Listed here are the degrees of spin polarisation near the Fermi level of 15 crystals of four elements, as obtained from PBEsol calculations run in FLEUR MaX-R8.1. We took the crystal structures from an earlier relaxation with PBE. The mean atomic mass in the table is not a result of the calculations. It follows directly from the formula.

| crystal | mean atomic mass (u) | degree of spin polarisation (%) |
|---|---|---|
| Al3CoNiIr (P3m1) | 65.1 | 8.0 |
| Mn2CoCuGe2 (P-6m2) | 62.9 | 14.3 |
| Mn3GaFe3Ge (P4mm) | 59.3 | 23.7 |
| Hf2TiVN4 (P2/m) | 64.0 | 5.9 |
| Mn2ZnAl4Ni (Pmmm) | 42.7 | 4.5 |
| Hf2RuSiN4 (Pmmm) | 67.8 | 9.4 |
| DyBi2O4F (P4/mmm) | 82.9 | 98.8 |
| Mn4AlGaB4 (C2/m) | 36.0 | 32.4 |
| MnCoNiRu (Pmmm) | 68.4 | 33.8 |
| YTiAl2O6 (P-3m1) | 28.7 | 100.0 |
| FeCo2Ni2Ru (Pm) | 65.4 | 24.6 |
| La2AlNiO6 (R-3) | 45.9 | 99.9 |
| Fe5NiGeSn (Amm2) | 66.2 | 17.3 |
| MnGaNiPt (F-43m) | 94.6 | 30.0 |
| TaNbMn2Ru4 (R-3m) | 98.5 | 71.0 |

For this set of crystals, the mean atomic mass and the degree of spin polarisation near the Fermi level appear to vary independently of each other. The mean degree of spin polarisation near the Fermi level is 99.6 % for the 3 crystals that contain oxygen and 22.9 % for all others.